**Calculated maximum atomic spin moment and maximum gap near the Fermi level, point defects in crystals that contain oxygen**

The following table holds maximum atomic spin moment and maximum gap near the Fermi level of 9 point defects in crystals that contain oxygen, as computed with vdW-DF2 in SIESTA 5.4.2. We take structures that were relaxed beforehand with PBE, not with the method of these calculations.

| crystal | crystal structure | defect | max. spin moment of an atom (μB) | max. gap near the Fermi level (eV) |
|---|---|---|---|---|
| Y2SiGeO7 | Cm | N-doped, cell of 33 atoms | 0.8 | 2.7 |
| Al2GaInO6 | Cm | Al vacancy (6-fold site), cell of 29 atoms | 0.7 | 2.3 |
| TiSiO4 | P2 | Sb-doped, cell of 36 atoms | 0.3 | 2.1 |
| V2ZnO6 | C2 | H interstitial, cell of 37 atoms | 0.9 | 2.0 |
| HfTiO4 | Cm | 12.5% N | 0.7 | 1.6 |
| BiFeO3 | R3c | La-doped, cell of 30 atoms | 3.9 | 1.1 |
| BaZrO3 | cubic perovskite | Fe-doped, cell of 40 atoms | 3.3 | 0.9 |
| MgZn2CdO4 | Amm2 | 25% Ag | 0.3 | 0.5 |
| Mg2ZnCdO4 | P4mm | Cu-doped, cell of 32 atoms | 0.5 | 0.4 |

The maximum atomic spin moment and the maximum gap near the Fermi level vary here without any clear connection. For the maximum gap near the Fermi level, N-doped Y2SiGeO7 leads the table with 2.7 eV, and Cu-doped Mg2ZnCdO4 comes last with 0.4 eV.